### Crystals of space group C2: Debye temperature, mean nearest-neighbour distance and shear modulus

Calculated with PET-OMat-S in UPET, the Debye temperature, mean nearest-neighbour distance and shear modulus of 20 crystals of space group C2 are collected in the table below.

\begin{tabular}{lrrr}
\hline
crystal & elastic Debye temperature (K) & mean nearest-neighbour distance (Å) & shear modulus (GPa) \\
\hline
ZrTi2NbSi6Ge2 & 562.35 & 2.591 & 96 \\
Al3Mo3Si2Ge & 542.64 & 2.591 & 101 \\
Ti3NbSi4Ge4 & 537.71 & 2.569 & 95 \\
Ta3Nb3C5N & 527.00 & 2.134 & 136 \\
V2Mo8Si3Ge3 & 485.63 & 2.533 & 107 \\
TaVMo8Si3Ge3 & 467.66 & 2.547 & 109 \\
Zr2HfTiSi4Ge4 & 450.55 & 2.666 & 82 \\
Ta2Nb4CN2 & 437.22 & 2.175 & 102 \\
Ta2Mo8Si3Ge3 & 431.32 & 2.552 & 101 \\
V4Pd5Pt3 & 353.88 & 2.676 & 84 \\
Ga4Co6Ge3Sn & 345.66 & 2.434 & 51 \\
Ni3Pd3C2 & 345.41 & 1.953 & 50 \\
Pd5Pt3W4 & 327.25 & 2.737 & 100 \\
Al3Cu2Ag & 302.02 & 2.649 & 29 \\
Hf3GeO8 & 231.56 & 1.862 & 16 \\
SiGeSn2S8 & 226.00 & 2.228 & 13 \\
Mg2Hg2GePb3As8 & 184.96 & 2.616 & 18 \\
GaIn3Hg2Se8 & 167.60 & 2.585 & 14 \\
CsRb3Ga4S8 & 151.83 & 2.619 & 6 \\
CdHg5Te2Se2S2 & 149.61 & 2.691 & 14 \\
\hline
\end{tabular}

The mean nearest-neighbour distance ranges from 1.862 Å for Hf3GeO8 to 2.737 Å for Pd5Pt3W4. For these crystals, knowing the Debye temperature says little about the mean nearest-neighbour distance.